Values of work function and surface energy for films with (0001) faces

In the following table, 9 films with (0001) faces are compared by their work function and surface energy, as calculated with PBE in Quantum ESPRESSO 7.5.

```
crystal       crystal structure    film  work function (eV)  surface energy (J/m²)
Zr3N2(0001)                R-3c   7.9 Å               4.368                  2.336
Tc(0001)                    hcp   4.4 Å               4.680                  2.253
Ni(0001)                    hcp  16.3 Å               5.087                  1.862
GaCu3(0001)            P6_3/mmc   4.3 Å               4.532                  1.019
Ag(0001)               P6_3/mmc  12.1 Å               4.502                  0.716
La(0001)                    hcp  12.1 Å               3.201                  0.698
Li2AgP(0001)           P6_3/mmc  15.3 Å               2.115                  0.448
Te(0001)                 P3_121   4.0 Å               4.244                  0.407
Pb(0001)                    hcp  14.6 Å               3.701                  0.318
```

As a rule, though with some exceptions, the work function is larger for crystals whose surface energy is higher. The tendency does not hold for Zr3N2(0001) and Ni(0001): Zr3N2(0001) has the higher surface energy of the two, 2.336 J/m² against 1.862 J/m², but its work function, 4.368 eV, is smaller than that of Ni(0001), 5.087 eV. A further exception is La(0001), whose surface energy of 0.698 J/m² is higher than the 0.407 J/m² of Te(0001), yet whose work function of 3.201 eV is smaller than that of Te(0001) (4.244 eV). At 2.336 J/m², Zr3N2(0001) has the highest surface energy in the table, and Pb(0001), at 0.318 J/m², has the lowest.